Computed longitudinal speed of sound, density and elastic constant C13 for crystals that contain tellurium

The table lists the longitudinal speed of sound, density and elastic constant C13 of 8 crystals that contain tellurium. All values were calculated with PET-OMAD-S in UPET.

| crystal | structure | longitudinal speed of sound (km/s) | density (g/cm³) | C13 (GPa) |
|---|---|---|---|---|
| CaMgTe2 | P3m1 | 3.08 | 3.486 | 23.1 |
| Zn7CdTe8 | R3m | 3.64 | 5.745 | 28.4 |
| SnTe | R3m | 3.31 | 6.605 | 37.2 |
| ZnHgTeS | R3m | 3.41 | 6.664 | 34.0 |
| GaAgTeSe | P3m1 | 3.40 | 7.229 | 55.3 |
| PdTe2 | CdI2 type | 3.66 | 8.426 | 58.1 |
| PdTe | NiAs type | 3.92 | 9.192 | 83.7 |
| RhTe | NiAs type | 4.35 | 9.720 | 103.0 |

The longitudinal speed of sound is highest for RhTe (4.35 km/s) and lowest for CaMgTe2 (3.08 km/s). Crystals with a higher density tend to have a higher longitudinal speed of sound as well. The tendency does not hold for GaAgTeSe and Zn7CdTe8. With 7.229 g/cm³, GaAgTeSe has a higher density than Zn7CdTe8 (5.745 g/cm³), while its longitudinal speed of sound, 3.40 km/s, is lower than that of Zn7CdTe8 (3.64 km/s).